For 10 point defects in crystals that contain molybdenum I calculated the distance to the site's neighbours and change in volume per atom with PBE+D3(BJ), using VASP. The results are in the table below.

```
crystal	crystal structure	defect	mean distance to neighbours (Å)	change in volume (%)
WMo2S6	Cm	Fe-doped, cell of 27 atoms	2.2925	-0.671
MoTeSe	R3m	S-doped, cell of 48 atoms	2.4028	-0.683
TiMoS4	P-6m2	Sc-doped, cell of 24 atoms	2.4899	0.717
Mo4Se3S5	Cm	12.5% Sc	2.5277	1.941
TaMoSe4	P-6m2	W-doped, cell of 24 atoms	2.5470	-1.194
TaMoTeSe3	P3m1	Nb-doped, cell of 24 atoms	2.5951	-0.119
MoSeS	Cm	I-doped, cell of 24 atoms	2.7671	3.240
ZrMoTeS3	P3m1	5.56% I	2.7869	2.033
W3MoSeS7	P3m1	14.3% Sb	2.8851	3.067
WMoSe4	P-3m1	12.5% Bi	2.9573	3.065
```

Distance to the site's neighbours ranges from 2.2925 Å for Fe-doped WMo2S6 up to 2.9573 Å for WMoSe4 with 12.5% Bi. I see a general tendency for a larger distance to the site's neighbours to go with a larger change in volume per atom. W-doped TaMoSe4 does not fit the trend. Compared with Fe-doped WMo2S6, its distance to the site's neighbours is larger (2.5470 Å against 2.2925 Å), while its change in volume per atom is smaller (-1.194 % against -0.671 %). Mo4Se3S5 with 12.5% Sc and W-doped TaMoSe4 have nearly the same distance to the site's neighbours (2.5277 Å and 2.5470 Å), but clearly different changes in volume per atom (1.941 % and -1.194 %).